Calculated minimum direct gaps of crystals of three elements

Consider the 13 crystals of three elements in the table below, whose minimum direct gaps have been obtained from RPBE+D3 calculations run in GPAW 26.7.0. The crystal structures used here had been relaxed beforehand with another method, PBEsol. The mean atomic mass is simply obtained from the formula of each crystal, not from the calculations.

```
crystal                    mean atomic mass (u)  minimum direct gap (eV)
Al3GaO6 (R3)                               24.7                     5.00
CaZn5O6 (R3)                               38.6                     1.33
Zn5CdO6 (R3)                               44.6                     0.59
CsCaF3 (cubic perovskite)                  46.0                     7.62
CsCdF3 (cubic perovskite)                  60.5                     4.75
CdZnS2 (R3m)                               60.5                     1.55
Ga2AsP (Pm)                                61.3                     1.22
GaAlAs2 (Pm)                               61.6                     1.08
SrPbF4 (R-3m)                              61.8                     5.09
SICl (R-3)                                 64.8                     1.51
Ba3SO2 (I4/mmm)                            79.3                     1.93
Ba3TeO2 (I4/mmm)                           95.3                     1.49
InAlSb2 (P3m1)                             96.3                     0.56
```

In this set of crystals, knowing the mean atomic mass tells us little about the minimum direct gap.